The table below lists the volume per atom and Young's modulus of 10 crystals that contain platinum, as calculated with PET-OMat-S in UPET 0.3.1. Whether each of these crystals can actually be made is not established by such calculations. Some are known only on paper.

| crystal | volume per atom (Å³) | Young's modulus (GPa) |
|---|---|---|
| MnFeNi5Pt (Immm) | 11.86 | 236 |
| Fe3Ni2Pt (P4/mmm) | 12.21 | 232 |
| MnGaPtOs (R3m) | 14.36 | 192 |
| Ca2HfPtO6 (C2/m) | 12.27 | 172 |
| Zn2NiPt (Pmmm) | 13.39 | 165 |
| Nb6AlPt (Pm-3) | 17.66 | 162 |
| NiPd2PtSi3Ge (Pm) | 14.82 | 148 |
| Pt3IrGe4 (Pm) | 16.60 | 144 |
| PdPt3Si2Ge2 (P1) | 16.04 | 137 |
| Au7Pt (Fm-3m) | 17.58 | 46 |

For most entries, a larger volume per atom is accompanied by a lower Young's modulus. Nb6AlPt and PdPt3Si2Ge2 run against this tendency. Although Nb6AlPt has the larger volume per atom (17.66 Å³, compared with 16.04 Å³ for PdPt3Si2Ge2), its Young's modulus of 162 GPa is higher than the 137 GPa of PdPt3Si2Ge2. For the 4 crystals that contain nickel, the mean Young's modulus is 195 GPa. For the remaining crystals it is 142 GPa.